The degree of spin polarisation near the Fermi level, Fermi velocity and maximum atomic spin moment of 11 crystals that contain tantalum were computed in VASP at the r2SCAN level and are listed here. Before these calculations, all structures had been relaxed with PBEsol.

```
crystal   structure  degree of spin polarisation (%)  mean Fermi velocity (×10⁵ m/s)  max. spin moment of an atom (μB)
TaCrN2         R-3m                               24                           4.863                             2.420
TaMn           Cmmm                                7                           4.844                             1.585
TiTaCoRu       Pmmm                               51                           4.393                             1.576
TaCoAgRu       Pmmm                               58                           4.186                             1.244
TaCrN2         I4mm                               19                           4.178                             2.475
TaAlCoRu       Pmmm                               89                           4.098                             1.173
TaCoNiRu       Pmmm                               38                           4.060                             1.266
Ta2FeRu      P4/mmm                               39                           3.991                             1.870
Ta2MnFe      P4/mmm                               58                           3.837                             1.429
TaMnC2         Amm2                               12                           3.350                             2.346
TaCoNiRu      F-43m                               52                           1.985                             1.995
```

In this table, the degree of spin polarisation near the Fermi level and the Fermi velocity show no clear relation. At 4.863 ×10⁵ m/s, the Fermi velocity of TaCrN2 (R-3m) is the highest in the set, and at 1.985 ×10⁵ m/s, that of TaCoNiRu (F-43m) is the lowest.